The calculations used Stillinger-Weber as implemented in LAMMPS. They were carried out for 7 crystals that contain tellurium. The table gives the resulting Poisson's ratio, elastic constant C44 and density.

```
crystal	structure	Poisson's ratio	C44 (GPa)	density (g/cm³)
ZnHgTeSe	R3m	0.345	20	7.084
Cd2Hg2Te3Se	P3m1	0.321	16	6.971
Cd2HgTe3	I-4m2	0.315	21	6.601
Zn4Hg2Te3Se3	P3m1	0.334	20	6.563
Zn5Te2SeS2	I-4m2	0.329	36	5.019
Zn4CdTe2S3	R3m	0.325	28	4.972
Zn3CdTeS3	P3m1	0.319	30	4.742
```

Sorted by density, the table starts with Zn3CdTeS3 at 4.742 g/cm³. It ends with ZnHgTeSe at 7.084 g/cm³. In most pairs of crystals, the one with the higher elastic constant C44 has the lower density. ZnHgTeSe does not fit this pattern when set beside Cd2Hg2Te3Se. Its elastic constant C44 is higher, 20 GPa against 16 GPa. Its density is higher, 7.084 g/cm³ against 6.971 g/cm³. Split the table into the 3 crystals that contain sulfur and the others. The mean density is 4.911 g/cm³ in the first group. It is 6.805 g/cm³ in the second.